Calculations with SCAN in GPAW provide the maximum atomic spin moments of 11 crystals of four elements, which are given in the table below. The crystal structures had been relaxed with PBE before these calculations. Unlike the other columns, the mean atomic mass is not calculated but taken from the formula.

| crystal | max. spin moment of an atom (μB) | mean atomic mass (u) |
|---|---|---|
| NaZr2CoCl11 (C2/m) | 2.59 | 43.6 |
| ZnCrTlFe (P4mm) | 3.30 | 94.4 |
| AlInCo2Cu2 (P3m1) | 1.74 | 64.5 |
| Mn3Al6NiCu2 (P2/m) | 2.73 | 42.7 |
| AlFeBi2O6 (R3) | 4.07 | 59.7 |
| VFeCoGe (F-43m) | 1.25 | 59.6 |
| VFeIrGe (F-43m) | 2.22 | 92.9 |
| Mn2GaAg4Si (R-3m) | 4.07 | 79.9 |
| ZnCrAlFe (P4mm) | 2.90 | 50.1 |
| Mn3GaFe3Bi (P-6m2) | 2.53 | 76.4 |
| YFe2ReSi2 (Cmmm) | 2.04 | 73.8 |

Averaged over the 3 crystals that contain cobalt, the maximum atomic spin moment is 1.86 μB. For the remaining crystals the mean is 2.98 μB. The mean atomic mass does not follow the maximum atomic spin moment in any evident way here.